The following table holds calculated work function and density of states near the Fermi level for 10 films that contain sulfur. We run all calculations with PBEsol in Quantum ESPRESSO 7.5.

<table>
<tr><th>crystal</th><th>crystal structure</th><th>film</th><th>work function (eV)</th><th>DOS within 0.2 eV of the Fermi level (states/eV per atom)</th></tr>
<tr><td>Zr4SN4O(001)</td><td>–</td><td>8 Å, S at the surface</td><td>4.72</td><td>0.088</td></tr>
<tr><td>Hf3W3S2O10(010)</td><td>–</td><td>10 Å, S at the surface</td><td>4.24</td><td>0.580</td></tr>
<tr><td>Nb2GeS(010)</td><td>Imm2</td><td>5.2 Å</td><td>4.25</td><td>0.782</td></tr>
<tr><td>Ti3S4(0001)</td><td>P6_3/m</td><td>8.4 Å</td><td>4.51</td><td>0.761</td></tr>
<tr><td>TiS(11-20)</td><td>–</td><td>11 Å, S at the surface</td><td>3.62</td><td>0.823</td></tr>
<tr><td>NaMoSO(11-20)</td><td>R3m</td><td>7.6 Å</td><td>2.74</td><td>0.365</td></tr>
<tr><td>CuS(0001)</td><td>P6_3/mmc</td><td>21.6 Å</td><td>3.78</td><td>0.248</td></tr>
<tr><td>Ag3SO3(010)</td><td>–</td><td>9 Å, S at the surface</td><td>5.75</td><td>0.417</td></tr>
<tr><td>MnS2(001)</td><td>Pa-3</td><td>5.4 Å</td><td>4.72</td><td>0.297</td></tr>
<tr><td>TlNi2S2(101)</td><td>–</td><td>7 Å, S at the surface</td><td>4.85</td><td>0.918</td></tr>
</table>

Sorting by work function does not bring the density of states near the Fermi level values into any clear order.